**Crystals that contain aluminium and their mean nearest-neighbour distance, formation energy, density and maximum atomic spin moment**

The table below lists the mean nearest-neighbour distance, formation energy, density and maximum atomic spin moment of 12 crystals that contain aluminium, calculated with LDA in VASP 6.6.1.

\begin{tabular}{lrrrrr}
\hline
crystal & structure & mean nearest-neighbour distance (Å) & formation energy (eV/atom) & density (g/cm³) & max. spin moment of an atom (μB) \\
\hline
Mn2CrAlN & P4/mmm & 2.001 & -0.535 & 6.564 & 1.0 \\
AlNi2Ru & Heusler & 2.478 & -0.150 & 8.700 & 0.5 \\
Ta3AlCo8 & P3m1 & 2.418 & -0.336 & 12.319 & 0.1 \\
NbAlCo6 & P4/mmm & 2.448 & -0.265 & 9.085 & 0.6 \\
SmAlGe & I4\_1md & 2.675 & -0.646 & 6.497 & 5.4 \\
AlInCo4 & P-6m2 & 2.359 & 0.056 & 8.734 & 1.1 \\
AlFe2Mo & Heusler & 2.486 & -0.303 & 8.239 & 0.4 \\
Mn2Al2SiPb & P4mm & 2.494 & 0.022 & 7.184 & 1.4 \\
VAlO3 & cubic perovskite & 1.924 & -2.186 & 4.657 & 2.1 \\
MnAlNi2 & Heusler & 2.444 & -0.316 & 7.366 & 3.0 \\
AlCo3 & Cu3Au type & 2.449 & -0.231 & 8.149 & 0.4 \\
GdScAlN3 & Imm2 & 2.140 & -1.724 & 6.572 & 6.7 \\
\hline
\end{tabular}

Crystals with a larger maximum atomic spin moment mostly have a lower density. One pair that goes against it is AlInCo4 (maximum atomic spin moment 1.1 μB, density 8.734 g/cm³) and AlCo3 (maximum atomic spin moment 0.4 μB, density 8.149 g/cm³). AlInCo4 has the larger maximum atomic spin moment, yet its density is higher.

MnAlNi2 is another exception: its maximum atomic spin moment is larger than that of Mn2CrAlN (3.0 μB against 1.0 μB), yet its density is higher (7.366 g/cm³ against 6.564 g/cm³). The maximum atomic spin moment ranges from 0.1 μB for Ta3AlCo8 up to 6.7 μB for GdScAlN3.